Table of longitudinal speed of sound and Poisson's ratio for crystals of four elements

The table lists longitudinal speed of sound and Poisson's ratio for 9 crystals of four elements, all calculated with PBEsol in VASP 6.6.1.

| crystal | structure | longitudinal speed of sound (km/s) | Poisson's ratio |
|---|---|---|---|
| YIn2Cu3O6 | C2/m | 5.43 | 0.3816 |
| Mg2HgSe2S | I-4m2 | 3.90 | 0.3657 |
| Mg3CdSeS3 | Pmm2 | 5.02 | 0.3606 |
| Ba2CuAgO3 | Cm | 3.59 | 0.3423 |
| ZnCoRuGe | F-43m | 5.74 | 0.3284 |
| HfV2CN2 | I4/mmm | 7.35 | 0.2838 |
| Sc2InBN4 | P2/m | 6.53 | 0.2700 |
| KLaTi2O6 | P4/mmm | 7.99 | 0.2628 |
| TaWMo2Si8 | Cmm2 | 7.41 | 0.1929 |

On the whole, a higher Poisson's ratio went with a lower longitudinal speed of sound in this table. Against this tendency, YIn2Cu3O6 had a higher Poisson's ratio than Ba2CuAgO3 (0.3816 and 0.3423) but a higher longitudinal speed of sound (5.43 km/s and 3.59 km/s). At the top of the range in longitudinal speed of sound stood KLaTi2O6 with 7.99 km/s, and at the bottom Ba2CuAgO3 with 3.59 km/s.